### Crystals of space group I4/mmm that contain oxygen and their mean nearest-neighbour distance and density

For this table we took 11 crystals of space group I4/mmm that contain oxygen and ran PET-OMAD-S calculations in UPET 0.3.1 to get their mean nearest-neighbour distance and density. We did not compute the mean atomic mass. We just read it off the chemical formula.

| crystal | mean nearest-neighbour distance (Å) | density (g/cm³) | mean atomic mass (u) |
|---|---|---|---|
| CsO2 | 1.85 | 4.126 | 54.97 |
| Ba2RuO4 | 2.20 | 7.052 | 62.82 |
| RbO2 | 1.80 | 3.447 | 39.16 |
| RbCuO | 2.15 | 4.271 | 55.00 |
| NaAgO | 2.14 | 4.771 | 48.95 |
| Sr2ZrO4 | 2.15 | 5.158 | 47.21 |
| La2CuO4 | 2.22 | 6.774 | 57.91 |
| Ba2IrO4 | 2.20 | 8.380 | 75.84 |
| Ca3V2O7 | 2.00 | 4.137 | 27.84 |
| Zr2HfO6 | 2.18 | 7.858 | 50.77 |
| Na2HgO2 | 2.12 | 5.991 | 55.71 |

La2CuO4 stood out with the largest mean nearest-neighbour distance of the set, 2.22 Å, and RbO2 with the smallest mean nearest-neighbour distance, 1.80 Å. When we lined up mean nearest-neighbour distance against density, the crystals with a larger mean nearest-neighbour distance mostly had a higher density too, though not in every case. An exception we marked was RbCuO. Its mean nearest-neighbour distance of 2.15 Å was larger than the 2.12 Å of Na2HgO2, but its density of 4.271 g/cm³ came out lower than the 5.991 g/cm³ of Na2HgO2.